Calculated values of elastic constant C12, Poisson's ratio, mean nearest-neighbour distance and maximum zone-centre phonon frequency without LO shift for 9 crystals that contain scandium are collected in the table. The calculations used PBE in VASP.

```
crystal            C12 (GPa)  Poisson's ratio  mean nearest-neighbour distance (Å)  max. phonon at Γ, no LO shift (cm⁻¹)
LaSc3 (Fm-3m)             44            0.334                                 3.30                                 180.0
YScN2 (P4/mmm)            78            0.195                                 2.36                                 512.2
ScRu3C (Pm-3m)           122            0.253                                 2.21                                 523.4
Sc2SeO2 (I4/mmm)          59            0.371                                 2.30                                 583.0
YScInN3 (P-3m1)           98            0.239                                 2.34                                 585.1
YScGaN3 (P3m1)           131            0.339                                 2.26                                 598.7
ScGa2InO6 (R3)           148            0.319                                 2.03                                 626.4
YSc2AlN4 (P4/mmm)         58            0.200                                 2.10                                 768.1
LiScCoH5 (P4/nmm)         41            0.199                                 1.72                                1799.5
```

With 3.30 Å, LaSc3 has the largest mean nearest-neighbour distance in the table, while LiScCoH5 has the smallest, 1.72 Å. On the whole, the crystals with a larger mean nearest-neighbour distance are those with a lower maximum zone-centre phonon frequency without LO shift, with some exceptions. YScInN3 runs against this: its mean nearest-neighbour distance is larger than that of ScRu3C (2.34 Å against 2.21 Å), yet its maximum zone-centre phonon frequency without LO shift, 585.1 cm⁻¹, is higher than the 523.4 cm⁻¹ of ScRu3C.